For 11 films that contain zirconium, the table reports the minimum direct gap, surface energy and electron affinity as calculated with PBEsol in SIESTA 5.4.2.

| crystal | crystal structure | film | minimum direct gap (eV) | surface energy (J/m²) | electron affinity (eV) |
|---|---|---|---|---|---|
| BaZrS3(11-20) | P3m1 | 6.7 Å | 1.943 | 0.241 | 3.297 |
| ZrO2(001) | Pnma | 19.4 Å | 3.714 | 0.854 | 2.301 |
| Ba2ZrS4(100) | I4/mmm | 12.3 Å | 0.929 | 0.541 | 3.575 |
| ZrSiO4(001) | I4_1/a | 7.8 Å | 4.157 | 1.230 | 3.307 |
| ZrHfO4(001) | P2_1/c | 10.8 Å | 3.548 | 1.494 | 2.918 |
| Ca2ZrSnS6(010) | P2_1/c | 3.5 Å | 1.063 | 0.795 | 4.359 |
| ZrS2(010) | P2_1/c | 9.5 Å | 1.022 | 1.092 | 3.268 |
| ZrHfSe4(100) | I-4m2 | 7.9 Å | 0.729 | 0.434 | 5.005 |
| ZrTiO4(010) | P2_1/m | 3.6 Å | 3.713 | 0.630 | 4.146 |
| BaSrZr2O6(100) | I-42m | 5.8 Å | 4.250 | 1.157 | 0.502 |
| ZrHfS4(010) | P2_1/c | 9.4 Å | 0.698 | 0.610 | 5.502 |

In most pairs of crystals, the one with the larger minimum direct gap has the smaller electron affinity. One exception involves ZrTiO4(010) and ZrS2(010). The minimum direct gap of ZrTiO4(010) (3.713 eV) exceeds that of ZrS2(010) (1.022 eV), while its electron affinity (4.146 eV) is larger than that of ZrS2(010) (3.268 eV). The 5 crystals that contain oxygen have a mean minimum direct gap of 3.876 eV, the others a mean of 1.064 eV. The table places BaSrZr2O6(100) at the top in minimum direct gap with 4.250 eV and ZrHfS4(010) at the bottom with 0.698 eV.